In this example, VASP 6.6.1 and r2SCAN were used to calculate the densities of states near the Fermi level for 8 crystals of space group C2/m that contain ruthenium, and the results are collected in the table below. These calculations start from structures that had already been relaxed with PBEsol. Unlike the other columns, the mean atomic mass comes from the formula alone, not from the calculations.

```
crystal     DOS within 0.2 eV of the Fermi level (states/eV per atom)  mean atomic mass (u)
AlRuBi2O6                                                       0.187                  64.2
AlRuSb2O6                                                       0.192                  46.8
Sr2ZrRuO6                                                       0.254                  46.4
Ta2Ru2CN3                                                       0.407                  77.3
Sr2RuSnO6                                                       0.430                  49.1
SrHfRu4Si4                                                      0.444                  78.3
Ta4Ru2N3                                                        0.565                 107.6
PtRu2                                                           0.895                 132.4
```

The highest density of states near the Fermi level belongs to PtRu2, at 0.895 states/eV per atom. At the other end sits AlRuBi2O6, whose density of states near the Fermi level of 0.187 states/eV per atom is the lowest in the table. One trend stands out: when the density of states near the Fermi level is higher, the mean atomic mass is in most cases higher too. Exceptions do occur, such as Sr2ZrRuO6 compared with AlRuBi2O6. With 0.254 states/eV per atom against 0.187 states/eV per atom, Sr2ZrRuO6 has the higher density of states near the Fermi level, but its mean atomic mass (46.4 u) is lower than that of AlRuBi2O6 (64.2 u). If we average separately, the 4 crystals that contain oxygen reach a mean density of states near the Fermi level of 0.266 states/eV per atom, and the rest reach 0.578 states/eV per atom.